Results for crystals that contain silver: shear modulus and bulk modulus

This table contains shear modulus and bulk modulus of 16 crystals that contain silver. The values come from EAM calculations run in LAMMPS. The column for mean atomic mass is computed from the formula alone.

<table>
<tr><th>crystal</th><th>shear modulus (GPa)</th><th>mean atomic mass (u)</th><th>bulk modulus (GPa)</th></tr>
<tr><td>TiAl2Ag (R3m)</td><td>24.53</td><td>52.4</td><td>83.0</td></tr>
<tr><td>Al7Ag (Cmmm)</td><td>26.30</td><td>37.1</td><td>87.7</td></tr>
<tr><td>AgPd (P4/mmm)</td><td>39.83</td><td>107.1</td><td>145.0</td></tr>
<tr><td>AgAu3Pt (P1)</td><td>31.34</td><td>178.8</td><td>153.4</td></tr>
<tr><td>MgAg2 (cubic Laves)</td><td>27.38</td><td>80.0</td><td>78.5</td></tr>
<tr><td>Ag3Pd (P-6m2)</td><td>34.99</td><td>107.5</td><td>112.8</td></tr>
<tr><td>CoAg (Fdd2)</td><td>42.62</td><td>83.4</td><td>141.9</td></tr>
<tr><td>CuAgPt (P3m1)</td><td>50.68</td><td>122.2</td><td>147.4</td></tr>
<tr><td>Co9CuAg2 (Pm)</td><td>45.23</td><td>67.5</td><td>153.2</td></tr>
<tr><td>CoCuAg2 (R3m)</td><td>40.35</td><td>84.6</td><td>126.0</td></tr>
<tr><td>AgAu5Pt6 (I4mm)</td><td>39.31</td><td>188.6</td><td>188.6</td></tr>
<tr><td>Co2Cu2Ag (C2/m)</td><td>31.25</td><td>70.6</td><td>129.8</td></tr>
<tr><td>Al5Ag3 (Amm2)</td><td>28.79</td><td>57.3</td><td>102.3</td></tr>
<tr><td>Cu2AgPt (I4/mmm)</td><td>44.87</td><td>107.5</td><td>142.2</td></tr>
<tr><td>Cu4AgPt (Pm)</td><td>29.76</td><td>92.9</td><td>105.0</td></tr>
<tr><td>AgAu3 (Cu3Au type)</td><td>32.22</td><td>174.7</td><td>156.0</td></tr>
</table>

The data show a tendency for bulk modulus to increase with shear modulus: entries with a higher shear modulus mostly have a higher bulk modulus. CoAg and AgAu3Pt do not follow this tendency. CoAg has the higher shear modulus (42.62 GPa against 31.34 GPa), but its bulk modulus is lower (141.9 GPa against 153.4 GPa). CuAgPt has the highest shear modulus, at 50.68 GPa. TiAl2Ag has the lowest, at 24.53 GPa.